Values of density and volume per atom are given for 13 crystals of three elements. They were obtained from rVV10 calculations run in the unnamed plane-wave code.

\begin{tabular}{lrrr}
\hline
crystal & structure & density (g/cm³) & volume per atom (Å³) \\
\hline
H7C11N & P2\_1/c & 1.5 & 9.11 \\
ZnSi2H6 & P2\_1/c & 1.8 & 13.16 \\
SnHCl2 & P2\_1/c & 3.2 & 24.46 \\
B4SbN3 & C2/m & 3.3 & 13.06 \\
GeSnI4 & P2/m & 4.9 & 39.27 \\
MoTeO6 & Pm & 5.3 & 12.55 \\
GeSb2Se4 & I-4m2 & 5.5 & 27.50 \\
Zn2HgS3 & P1 & 5.8 & 20.55 \\
PdSeS & P3m1 & 6.2 & 19.52 \\
GeBi2Te4 & R3m & 7.0 & 34.13 \\
TaMo4Se10 & P1 & 7.0 & 21.44 \\
VPtTe4 & P2/m & 7.7 & 27.21 \\
TiW3O8 & P2/m & 8.9 & 11.32 \\
\hline
\end{tabular}

No trend linking density to volume per atom is evident in the data. The density follows from two quantities, the mean atomic mass and the volume per atom, as their quotient. If these are given in u and Å³, the quotient times 1.6605 is the density in g/cm³.

Mean density: 2.2 g/cm³ for the 3 crystals that contain hydrogen, 6.2 g/cm³ for the rest. The density is highest for TiW3O8 and lowest for H7C11N, at 8.9 g/cm³ and 1.5 g/cm³ respectively.